This entry lists 19 lead vacancies together with their maximum gap near the Fermi level, maximum shift of a host atom and defect formation energy, which I obtained from PBEsol calculations in VASP.

| crystal | crystal structure | defect | max. gap near the Fermi level (eV) | max. shift of a host atom (Å) | defect formation energy (eV) |
|---|---|---|---|---|---|
| MgPb3S4 | R-3m | Pb vacancy (site 1 of 2), cell of 31 atoms | 0.36 | 0.09 | 2.3 |
| CdPbTe2 | R-3m | Pb vacancy, cell of 27 atoms | 0.23 | 0.09 | 1.4 |
| CdPbSe2 | R-3m | Pb vacancy, cell of 27 atoms | 0.74 | 0.10 | 1.8 |
| Pb3SeS2 | P-3m1 | Pb vacancy (next to 3 S and 3 Se), cell of 23 atoms | 0.23 | 0.13 | 2.3 |
| SnPb4TeS4 | Cm | Pb vacancy (site 1 of 4), cell of 29 atoms | 0.42 | 0.18 | 1.6 |
| HfTi4Pb5O15 | Cm | Pb vacancy (site 4 of 5), cell of 24 atoms | 2.04 | 0.19 | 4.8 |
| SnPb4TeSe4 | R3m | Pb vacancy (site 1 of 4), cell of 29 atoms | 0.35 | 0.20 | 1.7 |
| BaPbO3 | Imma | Pb vacancy, cell of 29 atoms | 0.48 | 0.26 | 8.1 |
| MgPb3Te2Se2 | R-3m | Pb vacancy (next to 6 Te), cell of 31 atoms | 0.50 | 0.29 | 1.8 |
| PbSnS2 | Amm2 | Pb vacancy, cell of 23 atoms | 0.63 | 0.30 | 1.9 |
| CaPbF4 | R-3m | Pb vacancy, −1% biaxial strain in the (0001) plane, cell of 23 atoms | 3.32 | 0.34 | 5.0 |
| ZrTiPb2O6 | P4mm | Pb vacancy (site 2 of 2), cell of 29 atoms | 1.63 | 0.36 | 4.9 |
| NbAlPb2O6 | P4/mmm | Pb vacancy, cell of 29 atoms | 1.15 | 0.48 | 4.2 |
| PbTiO3 | P4mm | Pb vacancy, cell of 29 atoms | 0.96 | 0.56 | 4.1 |
| Ti2SnPb3O9 | Pm | Pb vacancy (site 2 of 3), cell of 29 atoms | 1.40 | 0.58 | 4.0 |
| ZrTi2Pb3O9 | Pm | Pb vacancy (6-fold site), cell of 29 atoms | 1.18 | 0.66 | 3.8 |
| ScNbPb2O6 | Amm2 | Pb vacancy, cell of 29 atoms | 1.76 | 0.67 | 4.1 |
| MoPbO4 | I4_1/a | Pb vacancy, cell of 23 atoms | 1.76 | 0.69 | 5.2 |
| PbHBrO | Pnma | Pb vacancy, cell of 31 atoms | 2.80 | 0.87 | 4.4 |

Averaged over the 10 crystals that contain oxygen, the maximum shift of a host atom is 0.53 Å. For the rest it is 0.19 Å. Crystals with a larger maximum shift of a host atom mostly have a larger maximum gap near the Fermi level as well, though not without exceptions. The Pb vacancy in PbTiO3 does not fit this: its maximum shift of a host atom is larger than that of the Pb vacancy in HfTi4Pb5O15 (0.56 Å against 0.19 Å), yet its maximum gap near the Fermi level is smaller (0.96 eV against 2.04 eV).